We calculated the Young's modulus, lattice parameter b and lattice parameter a for 11 crystals of space group P2 with PBEsol in VASP. The results are given in the table.

| crystal | Young's modulus (GPa) | b (Å) | a (Å) |
|---|---|---|---|
| Si3SnO8 | 384 | 5.213 | 4.271 |
| Si2GeSnO8 | 335 | 5.280 | 4.333 |
| SiGe2SnO8 | 310 | 5.377 | 4.372 |
| SiSn3O8 | 248 | 5.592 | 4.586 |
| TaNbGa2O8 | 223 | 5.577 | 4.605 |
| Nb2GaInO8 | 183 | 5.705 | 4.718 |
| TaNbIn2O8 | 182 | 5.803 | 4.845 |
| ZrHfTiSiO8 | 170 | 5.409 | 5.370 |
| LuTa2InO8 | 169 | 5.764 | 4.931 |
| YScTa2O8 | 133 | 5.651 | 4.961 |
| MgZn2CdSe2S2 | 59 | 5.649 | 5.652 |

- Reading down the column, we found the highest Young's modulus for Si3SnO8 (384 GPa) and the lowest Young's modulus for MgZn2CdSe2S2 (59 GPa).
- Crystals with a larger lattice parameter a mostly had a lower Young's modulus, though the tendency was not strict.
- One exception was ZrHfTiSiO8. Its lattice parameter a of 5.370 Å was larger than the 4.931 Å of LuTa2InO8, but its Young's modulus of 170 GPa was higher than the 169 GPa of LuTa2InO8.
- Taking only the 4 crystals that contain tin, we obtained a mean Young's modulus of 319 GPa, compared with 160 GPa for all others.

The calculations said nothing about whether every one of these crystals can be synthesised. Some are known only as predictions.